## Calculated band gaps of crystals that contain rubidium

The band gaps listed here for 10 crystals that contain rubidium are calculated values (LDA, VASP). The mean atomic mass is not a calculated result but follows from the formula.

```
crystal,structure,mean atomic mass (u),band gap (eV)
Rb3Sr,Fm-3m,86.0,0.0
RbBr,Cm,82.7,4.0
RbBr,I4/mmm,82.7,4.0
RbCl,P4/mmm,60.5,1.4
RbBi,CsCl type,147.2,0.0
RbCl,CsCl type,60.5,5.1
RbCaH3,P4/mmm,25.7,2.7
RbSr3,Fm-3m,87.1,0.0
Rb2PdC2,P-3m1,60.3,1.5
RbAuBr3,cubic perovskite,104.4,0.0
```

In this table, a higher mean atomic mass usually comes with a smaller band gap. An exception: RbBr (Cm) has a higher mean atomic mass than Rb2PdC2 (82.7 u against 60.3 u), yet its band gap is larger (4.0 eV against 1.5 eV). RbCl (CsCl type) is another exception: its mean atomic mass is higher than that of RbCaH3 (60.5 u against 25.7 u), yet its band gap, 5.1 eV, is larger than the 2.7 eV of RbCaH3. For RbCl (CsCl type), the mean atomic mass is 60.5 u and the band gap is 5.1 eV. For Rb2PdC2, they are 60.3 u and 1.5 eV. The mean atomic masses nearly agree, while the band gaps do not.